### Bulk modulus and volume per atom of crystals that contain aluminium

For 10 crystals that contain aluminium we calculated the bulk modulus and volume per atom with PBE, using Quantum ESPRESSO, and the results are collected in the following table.

```
crystal,bulk modulus (GPa),volume per atom (Å³)
AlGa2Sb3 (P3m1),45,30.0
AlGa2Sb3 (I-4m2),47,30.0
Al2SbAs (P-4m2),57,26.7
Al4As3P (Amm2),71,22.9
Al4AsP3 (Cm),78,21.5
AlInO3 (Cc),87,15.4
Al2GaInN4 (P-42m),168,12.1
CdAl2O4 (spinel),173,10.9
Sc2AlGaN4 (Cm),199,10.4
Al2MoO6 (P4_2/mnm),209,9.8
```

Crystals with a larger volume per atom mostly have a lower bulk modulus. Taking only the 3 crystals that contain antimony, we get a mean bulk modulus of 50 GPa. The other crystals give 141 GPa.